# Calculated values of gap between filled and empty levels and defect formation energy for point defects in crystals that contain nitrogen

The table lists the gap between filled and empty levels and defect formation energy of 8 point defects in crystals that contain nitrogen, calculated with PBEsol in CP2K 2026.2.

```json
[
  {"crystal": "Ge3N4", "crystal structure": "P6_3/m", "defect": "Cu interstitial, cell of 29 atoms", "gap between filled and empty levels (eV)": 0.00, "defect formation energy (eV)": 3.0},
  {"crystal": "YScAl4N6", "crystal structure": "Cm", "defect": "N vacancy (site 2 of 4), cell of 35 atoms", "gap between filled and empty levels (eV)": 0.00, "defect formation energy (eV)": 4.7},
  {"crystal": "ZrSi2Ge3N8", "crystal structure": "R-3m", "defect": "N vacancy (next to 1 Si), cell of 27 atoms", "gap between filled and empty levels (eV)": 0.00, "defect formation energy (eV)": 2.0},
  {"crystal": "SiGe2Sn3N8", "crystal structure": "Pm", "defect": "Sn interstitial, cell of 29 atoms", "gap between filled and empty levels (eV)": 0.03, "defect formation energy (eV)": 2.3},
  {"crystal": "Y3Al2GaIn2N8", "crystal structure": "Cm", "defect": "Y-on-In antisite (site 2 of 2), cell of 32 atoms", "gap between filled and empty levels (eV)": 1.16, "defect formation energy (eV)": -4.0},
  {"crystal": "TaNbAl2N4O2", "crystal structure": "P1", "defect": "O vacancy (next to 1 Al and 1 Ta), cell of 29 atoms", "gap between filled and empty levels (eV)": 1.62, "defect formation energy (eV)": 5.9},
  {"crystal": "HfSi4GeN8", "crystal structure": "I-4", "defect": "Ge-on-Si antisite, cell of 28 atoms", "gap between filled and empty levels (eV)": 2.17, "defect formation energy (eV)": 2.5},
  {"crystal": "La3Al3N2O6", "crystal structure": "Cm", "defect": "La-on-Al antisite (3-fold site), cell of 28 atoms", "gap between filled and empty levels (eV)": 2.44, "defect formation energy (eV)": -0.5}
]
```

In this table, the defect formation energy and the gap between filled and empty levels vary largely independently of each other.